The table below lists the band gap and surface energy of 15 films that contain selenium. All values were calculated with PBEsol in VASP.

| crystal | crystal structure | film | band gap (eV) | surface energy (J/m²) |
|---|---|---|---|---|
| Zn5TeSeS3(100) | Imm2 | 7.9 Å | 1.497 | 0.406 |
| MgSe(001) | rock salt | 8.2 Å | 1.841 | 0.431 |
| Mg2ZnHgSe4(010) | Cm | 6.3 Å | 1.978 | 0.368 |
| Zn5SeS4(11-20) | R3m | 3.8 Å | 2.887 | 0.381 |
| Pb3TeSe2(001) | Immm | 6.6 Å | 0.000 | 0.616 |
| Cd3Se2S(010) | Imm2 | 12.7 Å | 1.231 | 0.335 |
| TbSe(110) | rock salt | 4.1 Å | 0.000 | 0.998 |
| NaNbSe2(11-20) | P6_3/mmc | 8.8 Å | 0.000 | 1.127 |
| Mg3TeSeS(100) | Imm2 | 10.7 Å | 2.051 | 0.456 |
| GePbSeS(100) | Pmn2_1 | 4.0 Å | 1.107 | 0.253 |
| NiCuSe2S2(110) | P2/m | 11.6 Å | 0.000 | 0.300 |
| Pb2SeS(100) | P4/nmm | 8.6 Å | 1.023 | 0.333 |
| NaGdSeS(11-20) | R3m | 8.1 Å | 1.304 | 0.777 |
| Zn4CdTeSe4(100) | Imm2 | 8.2 Å | 1.548 | 0.339 |
| SnSeS(110) | I4_1md | 10.6 Å | 0.513 | 0.339 |

No clear connection between the surface energy and the band gap can be seen in these data. The surface energy ranges from 0.253 J/m² for GePbSeS(100) to 1.127 J/m² for NaNbSe2(11-20). A mean surface energy of 0.398 J/m² is found for the 9 crystals that contain sulfur, against 0.646 J/m² for all other crystals in the table.